For 6 crystals that contain titanium, maximum atomic spin moment, Young's modulus, transverse speed of sound and longitudinal speed of sound were calculated with PBEsol in the unnamed plane-wave code and are tabulated below.

| crystal | structure | max. spin moment of an atom (μB) | Young's modulus (GPa) | transverse speed of sound (km/s) | longitudinal speed of sound (km/s) |
|---|---|---|---|---|---|
| Ti2CrN3 | C2/m | 1.50 | 455.58 | 5.59 | 9.6 |
| Ti2CrN3 | Immm | 1.75 | 445.93 | 5.54 | 9.5 |
| Ba2TiRuO6 | Fm-3m | 1.02 | 266.17 | 3.91 | 6.9 |
| Ti2CoW | P4/mmm | 0.00 | 183.42 | 2.62 | 5.4 |
| Ti2Al5Ag | Amm2 | 0.16 | 159.12 | 3.74 | 6.6 |
| Ca2Ti2MnO8 | C2/m | 2.39 | 150.27 | 3.83 | 7.4 |

A higher longitudinal speed of sound tends to go with a higher transverse speed of sound. The trend does not hold for Ca2Ti2MnO8 and Ba2TiRuO6: with a higher longitudinal speed of sound (7.4 km/s against 6.9 km/s), Ca2Ti2MnO8 has a lower transverse speed of sound (3.83 km/s against 3.91 km/s).